Below are 13 crystals that contain aluminium. For each one the table gives the elastic constant C44, volume per atom and Young's modulus, as calculated with SevenNet-0 in SevenNet.

| crystal | structure | C44 (GPa) | volume per atom (Å³) | Young's modulus (GPa) |
|---|---|---|---|---|
| AlInB2N4 | P3m1 | 60.0 | 9.365 | 106.02 |
| ZnAl2S4 | spinel | 53.0 | 18.352 | 100.40 |
| YAlN2 | P3m1 | 22.8 | 14.645 | 84.80 |
| MnAlInCu | P4mm | 11.1 | 15.150 | 49.88 |
| LaScAl2O6 | P-3m1 | 113.7 | 12.049 | 168.08 |
| Ca2TaAlO6 | P4/mmm | 81.5 | 11.886 | 249.72 |
| Al2GaSb2As | P3m1 | 17.6 | 27.750 | 52.14 |
| Al5CoNi4 | P4/mmm | 73.9 | 11.943 | 123.60 |
| Al4CoNiRu2 | R-3m | 42.2 | 12.740 | 137.01 |
| LaLu2AlO6 | R3 | 59.5 | 13.261 | 159.80 |
| AlN | zinc blende | 150.8 | 10.649 | 251.45 |
| AlGaIn2Se6 | P-6m2 | 17.9 | 25.425 | 17.44 |
| Al3CoCu | P3m1 | 37.6 | 14.160 | 109.81 |

In most cases, the crystals with a higher Young's modulus also show a higher elastic constant C44. Exceptions exist. Take Al4CoNiRu2: its Young's modulus, 137.01 GPa, is higher than that of AlInB2N4, 106.02 GPa. Yet its elastic constant C44, 42.2 GPa, is lower than that of AlInB2N4, 60.0 GPa. Of all entries, AlN has the highest Young's modulus at 251.45 GPa, and AlGaIn2Se6 has the lowest Young's modulus at 17.44 GPa.